Crystals of the CsCl type and their volume per atom and density

Listed here are 10 crystals of the CsCl type together with their volume per atom and density. The calculations used revPBE+D4 as implemented in the unnamed code. Only the mean atomic mass is not calculated. It is fixed by the formula.

| crystal | mean atomic mass (u) | volume per atom (Å³) | density (g/cm³) |
|---|---|---|---|
| LiO | 11.5 | 7.67 | 2.5 |
| NaCl | 29.2 | 21.61 | 2.2 |
| AlNi | 42.8 | 11.60 | 6.1 |
| TiCo | 53.4 | 13.06 | 6.8 |
| AlRu | 64.0 | 13.13 | 8.1 |
| OsSi | 109.2 | 12.99 | 14.0 |
| InPd | 110.6 | 17.45 | 10.5 |
| CsI | 129.9 | 51.00 | 4.2 |
| TlBr | 142.1 | 35.46 | 6.7 |
| PbTe | 167.4 | 32.44 | 8.6 |

Crystals with a higher mean atomic mass mostly have a larger volume per atom as well. Compare OsSi with NaCl. OsSi has the higher mean atomic mass, 109.2 u against 29.2 u, and still its volume per atom of 12.99 Å³ is smaller than the 21.61 Å³ of NaCl. CsI and LiO mark the two ends of the range in volume per atom, with 51.00 Å³ and 7.67 Å³.